**Density, mean nearest-neighbour distance and lattice parameter c of crystals of space group P2_1 that contain nitrogen, as calculated**

Each row is one of 8 crystals of space group P2_1 that contain nitrogen, and the columns give the density, mean nearest-neighbour distance and lattice parameter c. The numbers are calculated, using MACE-MPA-0 as implemented in MACE 0.3.16.

```
crystal,density (g/cm³),mean nearest-neighbour distance (Å),c (Å)
AlNO4,2.49,1.4362,4.5147
Si2PN3,3.16,1.7189,5.2112
Zn2SiGeN4,5.31,1.8619,6.4332
Mg2SiGeN4,3.70,1.8677,6.5761
Zn3WN4,6.99,1.8957,6.7209
TiNbNO3,5.26,1.9824,5.2077
HfNbNO3,7.96,2.0259,5.3506
ZrNbNO3,5.76,2.0362,5.3921
```

The mean nearest-neighbour distance is largest for ZrNbNO3 (2.0362 Å) and smallest for AlNO4 (1.4362 Å). If you sort by density, the mean nearest-neighbour distance tends to climb along with it. It is a tendency, not a strict rule.

Not every pair fits. For Zn2SiGeN4 the density is 5.31 g/cm³ and for Mg2SiGeN4 it is 3.70 g/cm³, so Zn2SiGeN4 is ahead there. Its mean nearest-neighbour distance, however, is smaller: 1.8619 Å for Zn2SiGeN4, 1.8677 Å for Mg2SiGeN4. Going down a group doesn't give a clean trend this time: TiNbNO3 1.9824 Å, ZrNbNO3 2.0362 Å, HfNbNO3 2.0259 Å. The mean nearest-neighbour distance goes up at some steps and down at others.